## Calculated mean nearest-neighbour distance and density of crystals of three elements

Below are r2SCAN-L values of mean nearest-neighbour distance and density for 19 crystals of three elements, obtained with VASP 6.6.1. Unlike the other columns, the mean atomic mass needs no calculation. The formula gives it.

| crystal | structure | mean nearest-neighbour distance (Å) | mean atomic mass (u) | density (g/cm³) |
|---|---|---|---|---|
| In4BiSb3 | I4mm | 3.011 | 129.2 | 7.08 |
| W2SiGe3 | Amm2 | 2.653 | 102.3 | 11.44 |
| Mo2SiGe3 | Amm2 | 2.646 | 73.0 | 8.17 |
| NbGaPt | half-Heusler | 2.619 | 119.2 | 10.73 |
| Sc3AlO | Pm-3m | 2.364 | 35.6 | 3.55 |
| ZrHf2N2 | R3m | 2.273 | 95.2 | 11.24 |
| BaWO3 | cubic perovskite | 2.197 | 73.8 | 9.17 |
| Cr4BC | I422 | 2.151 | 38.5 | 7.07 |
| HfMo2N | Cmmm | 2.150 | 96.1 | 10.91 |
| NbV3C4 | Pm-3m | 2.130 | 36.7 | 6.31 |
| B2SbAs | Cm | 2.129 | 54.6 | 5.69 |
| MgCuO2 | P4/mmm | 2.092 | 30.0 | 5.36 |
| CaCrO2 | P4/mmm | 2.090 | 31.0 | 4.29 |
| MgSnO3 | Cmcm | 2.065 | 38.2 | 5.84 |
| TiSnO4 | I4_1md | 1.975 | 38.4 | 5.60 |
| CaTiF6 | Fm-3m | 1.922 | 25.2 | 2.40 |
| ZnGeO3 | R-3 | 1.907 | 37.2 | 6.15 |
| Lu2Si2O7 | C2/m | 1.734 | 47.1 | 6.20 |
| SnSiO4 | P6_3 | 1.668 | 35.1 | 3.08 |

The mean atomic mass and the mean nearest-neighbour distance tend to rise together in this table. A crystal with a higher mean atomic mass will most often have a larger mean nearest-neighbour distance. A few may break the pattern. Not every pair follows the trend. For B2SbAs the mean atomic mass is 54.6 u and the mean nearest-neighbour distance is 2.129 Å. For Sc3AlO they are 35.6 u and 2.364 Å. So B2SbAs has the higher mean atomic mass, but its mean nearest-neighbour distance is smaller. The mean atomic mass of Sc3AlO is 35.6 u. That of SnSiO4 is 35.1 u, almost the same. The mean nearest-neighbour distance values are 2.364 Å and 1.668 Å. These differ clearly.